Computed densities across crystals that contain tin

Listed below are the densities of 13 crystals that contain tin. The numbers come from calculations with PBEsol as the method and the unnamed code as the code. The mean atomic mass in the table is not a calculated result but follows directly from the formula.

```
crystal               density (g/cm³)  mean atomic mass (u)
Li13Sn5 (P-3m1)                  3.60                  38.0
Sr2ZrSnO6 (P4/mmm)               5.82                  48.1
SnSiO4 (P-42_1m)                 5.90                  35.1
GeSn2C5 (P3m1)                   6.12                  46.3
Lu4GeSnTe2 (I-4)                 6.55                 143.3
SrSn3 (Cu3Au type)               6.74                 110.9
Ga4GeSn3 (I-42m)                 6.84                  88.5
SiSnPb2O8 (Cmm2)                 8.04                  57.4
Cr6GeSn (P-6m2)                  8.16                  62.9
HfSnO4 (P4/mmm)                  9.21                  60.2
YPtSn (half-Heusler)             9.45                 134.2
AgAu5Sn6 (P-3m1)                11.10                 150.4
Ag4Au4Sn (Imm2)                 14.17                 148.7
```

The highest density in this set belongs to Ag4Au4Sn (14.17 g/cm³) and the lowest to Li13Sn5 (3.60 g/cm³). In most pairs of crystals, the one with the higher density also has the higher mean atomic mass. The tendency does not hold for HfSnO4 compared with Lu4GeSnTe2. With 9.21 g/cm³ its density is higher than the 6.55 g/cm³ of Lu4GeSnTe2, while its mean atomic mass of 60.2 u is lower than 143.3 u. The atoms of Lu4GeSnTe2 are heavier than those of HfSnO4, yet Lu4GeSnTe2 is less dense. The reason is the volume per atom, which is 36.341 Å³ for Lu4GeSnTe2 and 10.854 Å³ for HfSnO4. These results say nothing about whether every crystal listed can be made. Some are known only from calculations.